The table lists density, minimum direct gap, formation energy and effective hole mass for 12 crystals that contain gallium, calculated with PBEsol in VASP.

| crystal | structure | density (g/cm³) | minimum direct gap (eV) | formation energy (eV/atom) | hole mass (mₑ) |
|---|---|---|---|---|---|
| Ga5As4P | R3m | 5.10 | 0.621 | −0.3255 | 0.098 |
| Al2Ga6As7P | P3m1 | 4.76 | 0.623 | −0.3415 | 0.148 |
| Al4GaSbAs4 | R3m | 4.14 | 0.644 | −0.3427 | 0.189 |
| Al4GaAs4P | R3m | 3.78 | 1.214 | −0.4236 | 0.229 |
| Ga6AsN5 | P31m | 6.07 | 0.991 | −0.4302 | 0.341 |
| Sc3Al2GaN6 | Amm2 | 4.04 | 1.734 | −1.4286 | 0.404 |
| AlGaCu2S4 | I-4 | 4.02 | 1.261 | −0.7271 | 0.489 |
| GaBN2 | R3m | 5.26 | 3.311 | −0.6012 | 0.582 |
| GaCuS2 | P6_3/mmc | 4.32 | 0.542 | −0.3865 | 0.597 |
| Al2Ga2InN5 | Cm | 5.36 | 1.599 | −0.8230 | 0.925 |
| GaInBi2O6 | R3 | 8.45 | 1.626 | −1.4332 | 1.289 |
| ScGaBi2O6 | R-3 | 8.24 | 2.727 | −2.0151 | 1.624 |

Effective hole mass ranges from 0.098 mₑ for Ga5As4P to 1.624 mₑ for ScGaBi2O6. A higher formation energy is mostly accompanied by a smaller effective hole mass. The tendency does not hold for GaCuS2 compared with Sc3Al2GaN6. Although the formation energy of GaCuS2 is higher (−0.3865 eV/atom against −1.4286 eV/atom), its effective hole mass, 0.597 mₑ, is larger than the 0.404 mₑ of Sc3Al2GaN6.

It cannot be concluded from these calculations that all of these crystals can be made. Some exist only on paper.